Films that contain gallium: mean nearest-neighbour distance and surface energy

The table below lists mean nearest-neighbour distance and surface energy for 19 films that contain gallium, calculated with CHGNet 0.3.0 in the chgnet package.

| crystal | crystal structure | film | mean nearest-neighbour distance (Å) | surface energy (J/m²) |
|---|---|---|---|---|
| MgAlGaO4(11-20) | R3m | 4.7 Å | 1.84 | 0.620 |
| GaCuO2(11-20) | R-3m | 4.5 Å | 1.86 | 0.647 |
| GaN(10-10) | wurtzite | 11.2 Å | 1.92 | 1.009 |
| ScAlGaN3(110) | I4mm | 6.5 Å | 2.03 | 0.361 |
| BaLaGaO4(100) | I4mm | 6.0 Å | 2.09 | 0.826 |
| Cs2GaAgF6(110) | Fm-3m | 6.4 Å | 2.14 | 0.207 |
| AlGaS3(001) | C2/m | 13.8 Å | 2.29 | 0.415 |
| GaMo4S8(001) | F-43m | 9.8 Å | 2.33 | 0.251 |
| GaP(110) | zinc blende | 5.8 Å | 2.34 | 0.462 |
| GaAlP2(11-20) | P3m1 | 9.6 Å | 2.35 | 0.446 |
| GaInP2(11-20) | R3m | 4.0 Å | 2.36 | 0.267 |
| AlGaSbP(11-20) | P3m1 | 4.1 Å | 2.41 | 0.348 |
| GaIn2Sb2N(100) | I-4m2 | 8.2 Å | 2.41 | 0.155 |
| GaIn3P4(010) | Cm | 6.1 Å | 2.44 | 0.222 |
| Ga2In3As5(100) | I-4m2 | 8.5 Å | 2.54 | 0.176 |
| Ga3Sb2As(11-20) | P3m1 | 6.3 Å | 2.54 | 0.234 |
| GaInSbAs(11-20) | R3m | 6.5 Å | 2.57 | 0.185 |
| LiGaTe2(110) | I-42d | 6.8 Å | 2.60 | 0.183 |
| GaBi(110) | zinc blende | 9.0 Å | 2.75 | 0.222 |

Of all entries, GaN(10-10) shows the highest surface energy and GaIn2Sb2N(100) the lowest: 1.009 J/m² against 0.155 J/m². Crystals with a higher surface energy mostly have a smaller mean nearest-neighbour distance. An exception: AlGaSbP(11-20) has a surface energy of 0.348 J/m² against 0.207 J/m² for Cs2GaAgF6(110), so the higher value, but a mean nearest-neighbour distance of 2.41 Å against 2.14 Å, which is larger. The same deviation appears for GaBi(110) and GaIn2Sb2N(100). With 0.222 J/m² against 0.155 J/m², the surface energy of GaBi(110) is higher. Its mean nearest-neighbour distance, 2.75 Å, is nevertheless larger than that of GaIn2Sb2N(100), 2.41 Å. The 3 entries that contain oxygen have an average surface energy of 0.698 J/m², compared with 0.321 J/m² for all other entries.